Transverse speed of sound, Poisson's ratio and longitudinal speed of sound for a set of crystals of space group P-6m2 that contain carbon

We report calculated transverse speed of sound, Poisson's ratio and longitudinal speed of sound for 18 crystals of space group P-6m2 that contain carbon. Calculations used PET-MAD-S 1.6 in UPET 0.3.1.

```
crystal    transverse speed of sound (km/s)  Poisson's ratio  longitudinal speed of sound (km/s)
TaMoC2                                 3.77            0.235                               6.412
ZrNbRuC                                2.94            0.345                               6.040
HfRuWC                                 2.73            0.310                               5.203
Ti4InSbC2                              3.68            0.226                               6.185
Ti4InSnC2                              3.79            0.205                               6.228
NbVCN                                  3.60            0.351                               7.503
NbRuMoC                                3.31            0.324                               6.487
Ta2NbCN2                               3.82            0.229                               6.446
HfNbCN                                 3.34            0.272                               5.962
Cr2CO                                  5.14            0.250                               8.909
Ba2Ag2CS                               1.41            0.347                               2.923
TaNbC2                                 3.40            0.306                               6.437
Nb6AlSiC4                              4.04            0.265                               7.148
TaW2CN2                                3.31            0.255                               5.771
Nb3VC2N2                               3.64            0.328                               7.207
AlRuWC                                 3.07            0.313                               5.887
W2SiC                                  3.29            0.275                               5.914
TiNbAlC                                4.77            0.193                               7.732
```

Among the listed crystals, transverse speed of sound is highest for Cr2CO (5.14 km/s) and lowest for Ba2Ag2CS (1.41 km/s). A higher transverse speed of sound is mostly accompanied by a higher longitudinal speed of sound. Compared with NbRuMoC, Ti4InSbC2 has a higher transverse speed of sound (3.68 km/s against 3.31 km/s), while its longitudinal speed of sound is lower (6.185 km/s against 6.487 km/s). Averaged over the 3 crystals that contain titanium, the transverse speed of sound is 4.08 km/s. The other crystals average 3.39 km/s.